### Effective electron mass and minimum direct gap of crystals that contain indium

For 19 crystals that contain indium, the effective electron mass and minimum direct gap were calculated with LDA. The calculations were run in CP2K 2026.2, and the results are collected in the table. The crystal structures had been relaxed with PBE before these calculations. No calculation is needed for the mean atomic mass, which is given by the formula.

| crystal | structure | electron mass (mₑ) | mean atomic mass (u) | minimum direct gap (eV) |
|---|---|---|---|---|
| AlIn5P6 | Pm | 0.05 | 65.6 | 0.5 |
| YIn2N3 | P-3m1 | 0.11 | 60.1 | 0.7 |
| AlGaInN3 | P3m1 | 0.12 | 42.3 | 0.7 |
| GaInCdO4 | Imma | 0.14 | 51.6 | 0.9 |
| In4SiGe3O14 | R-3m | 0.18 | 42.2 | 1.0 |
| Zn4AlInO7 | P6_3/mmc | 0.21 | 39.6 | 1.1 |
| ScIn3O6 | P-3m1 | 0.22 | 48.5 | 1.1 |
| InCu7O4 | C2/m | 0.22 | 52.0 | 0.7 |
| AlInO3 | P6_3/mmc | 0.26 | 38.0 | 2.3 |
| Sc7InN8 | C2/m | 0.27 | 33.8 | 0.3 |
| In2SeS | Pmn2_1 | 0.30 | 85.2 | 1.3 |
| Al3In2N5 | R-3m | 0.33 | 38.1 | 2.1 |
| Y2ScInN4 | R3m | 0.37 | 49.2 | 1.4 |
| ScInN2 | R-3m | 0.37 | 46.9 | 1.3 |
| Sc2GaInO6 | R3 | 0.42 | 37.0 | 2.9 |
| Sc3AlInN5 | R3m | 0.46 | 34.7 | 1.5 |
| Al4InBN6 | P3m1 | 0.46 | 26.5 | 1.3 |
| YScInN3 | P3m1 | 0.46 | 48.5 | 2.0 |
| Al3InB2N6 | P3m1 | 0.53 | 25.1 | 1.1 |

For Al3InB2N6, an effective electron mass of 0.53 mₑ is calculated, which is the largest in the table. The smallest effective electron mass is that of AlIn5P6, 0.05 mₑ. A tendency can be seen for the effective electron mass to be larger in crystals whose minimum direct gap is larger. An exception is found for AlInO3 and Al3InB2N6: the minimum direct gap of AlInO3 is larger (2.3 eV against 1.1 eV), yet its effective electron mass is smaller (0.26 mₑ against 0.53 mₑ). The 10 crystals that contain nitrogen have a mean effective electron mass of 0.35 mₑ, the others one of 0.22 mₑ.